Crystals of four elements: band gaps

The table lists band gaps for 7 crystals of four elements, calculated with PBE0 in VASP 6.6.1. All calculations used structures relaxed earlier with PBE. Mean atomic masses follow from the formulas, not from the calculations.

| crystal | structure | band gap (eV) | mean atomic mass (u) |
|---|---|---|---|
| HgPbSeS | P3m1 | 1.53 | 129.71 |
| Cd2HgSe2S | I-4m2 | 1.58 | 102.57 |
| Y4MgZnSe8 | F-43m | 2.28 | 76.93 |
| NaLiCu2O4 | P-1 | 3.07 | 27.63 |
| TiGe2SnO6 | P4/mmm | 3.57 | 40.78 |
| BaTi2PbO6 | P4mm | 3.86 | 53.63 |
| BaSrTi2O6 | Fm-3m | 3.91 | 41.67 |

Where the band gap is larger, the mean atomic mass is mostly lower. BaTi2PbO6 is an exception: its band gap is larger than that of NaLiCu2O4 (3.86 eV against 3.07 eV), yet its mean atomic mass is higher (53.63 u against 27.63 u). For the 3 crystals that contain selenium, the band gap averages 1.80 eV. The remaining crystals average 3.60 eV. The largest band gap belongs to BaSrTi2O6, at 3.91 eV. The smallest band gap belongs to HgPbSeS, at 1.53 eV.

The calculations leave open whether every crystal here can be made. Some exist only on paper.